## Crystals that contain tantalum: Young's modulus, elastic constant C44 and longitudinal speed of sound

Here are 12 crystals that contain tantalum. The Young's modulus, elastic constant C44 and longitudinal speed of sound in each row come from EAM calculations run in LAMMPS.

| crystal | structure | Young's modulus (GPa) | C44 (GPa) | longitudinal speed of sound (km/s) |
|---|---|---|---|---|
| TaNi3 | I4/mmm | 230 | 108.94 | 5.2 |
| Ta2Mo5 | I4/mmm | 272 | 105.17 | 5.6 |
| TaMo2 | P4/mmm | 262 | 103.84 | 5.4 |
| TaMo2 | I4/mmm | 263 | 103.50 | 5.4 |
| Ta3W4 | R3 | 292 | 102.48 | 4.7 |
| TaMo2 | P-3m1 | 272 | 99.26 | 5.5 |
| Ta3Mo | P4/mmm | 203 | 93.41 | 4.5 |
| TaPtMo2 | P4_2/mmc | 248 | 76.96 | 5.1 |
| Ta8Au | I4/mmm | 164 | 75.63 | 3.9 |
| TaPd8 | I4/mmm | 93 | 72.96 | 4.1 |
| Ta2Pt | I4/mcm | 163 | 66.63 | 4.0 |
| TaCu5 | P6_322 | 129 | 42.21 | 4.2 |

- Crystals with a higher longitudinal speed of sound mostly have a higher elastic constant C44 too.
- Compare TaMo2 (P-3m1) and TaNi3. The longitudinal speed of sound of TaMo2 (P-3m1) is higher, 5.5 km/s against 5.2 km/s, but its elastic constant C44 is lower: 99.26 GPa against 108.94 GPa.
- The elastic constant C44 ranges from 42.21 GPa for TaCu5 up to 108.94 GPa for TaNi3.